Listed below are the band gap, electron affinity and ionisation energy of 7 films that contain silicon, as calculated with PBE+D3 in SIESTA. The calculations were carried out on structures that had already been relaxed with PBE.

| crystal | crystal structure | film | band gap (eV) | electron affinity (eV) | ionisation energy (eV) |
|---|---|---|---|---|---|
| Mg2SiSnN4(100) | I-4 | 4.7 Å | 0.74 | 3.5 | 4.3 |
| Si3N4(0001) | P6_3/m | 4.4 Å | 1.16 | 4.6 | 5.8 |
| Si2SeO3(001) | – | 7 Å, Se at the surface | 2.47 | 3.8 | 6.3 |
| Si2SO3(001) | – | 7 Å, S at the surface | 2.95 | 3.9 | 6.8 |
| In2Si2O7(110) | C2/m | 15.7 Å | 2.02 | 5.1 | 7.1 |
| SiO2(110) | rutile | 12.0 Å | 3.81 | 4.2 | 8.0 |
| SiGeO4(110) | C222_1 | 10.1 Å | 3.80 | 4.5 | 8.3 |

Values of the band gap range from 0.74 eV for Mg2SiSnN4(100) to 3.81 eV for SiO2(110). A broad positive relation between ionisation energy and band gap is seen: the crystals with a higher ionisation energy mostly show a larger band gap. An exception to this tendency is provided by In2Si2O7(110) and Si2SeO3(001): In2Si2O7(110) has the higher ionisation energy of the two (7.1 eV against 6.3 eV), yet its band gap (2.02 eV) is smaller than that of Si2SeO3(001) (2.47 eV).